# Crystals of two elements: computed Poisson's ratio, Grüneisen parameter, transverse speed of sound and volume per atom

For 11 crystals of two elements, the Poisson's ratio, Grüneisen parameter, transverse speed of sound and volume per atom were calculated with PBEsol using Quantum ESPRESSO 7.5, and the results are collected in the following table.

| crystal | structure | Poisson's ratio | Grüneisen parameter at 300 K | transverse speed of sound (km/s) | volume per atom (Å³) |
|---|---|---|---|---|---|
| RbO | Immm | 0.33 | 1.428 | 1.7 | 21.6 |
| NaPt2 | cubic Laves | 0.27 | 1.787 | 2.4 | 17.4 |
| OsS2 | Pa-3 | 0.22 | 1.504 | 3.9 | 14.6 |
| Rb2S | antifluorite | 0.31 | 1.378 | 1.6 | 37.2 |
| TiS | WC type | 0.21 | 1.478 | 4.9 | 14.3 |
| YP | rock salt | 0.23 | 1.423 | 3.7 | 22.0 |
| BaNa2 | P6_3/mmc | 0.23 | 1.030 | 1.6 | 43.7 |
| Ag3Pb | Cu3Au type | 0.39 | 2.968 | 1.3 | 19.2 |
| Nb3Os | Pm-3n | 0.33 | 1.617 | 2.9 | 16.6 |
| TiOs | CsCl type | 0.27 | 1.681 | 3.2 | 14.3 |
| CaCl2 | fluorite | 0.35 | 2.110 | 2.4 | 24.2 |

In most cases, a crystal with a higher transverse speed of sound has a smaller volume per atom. Compared with NaPt2, YP has the higher transverse speed of sound (3.7 km/s against 2.4 km/s). Even so, its volume per atom is larger: 22.0 Å³ against 17.4 Å³.

A mean transverse speed of sound of 3.5 km/s is found for the 3 crystals that contain sulfur, compared with 2.4 km/s for the others. Of all the entries, TiS reaches the highest transverse speed of sound and Ag3Pb the lowest transverse speed of sound, at 4.9 km/s and 1.3 km/s respectively.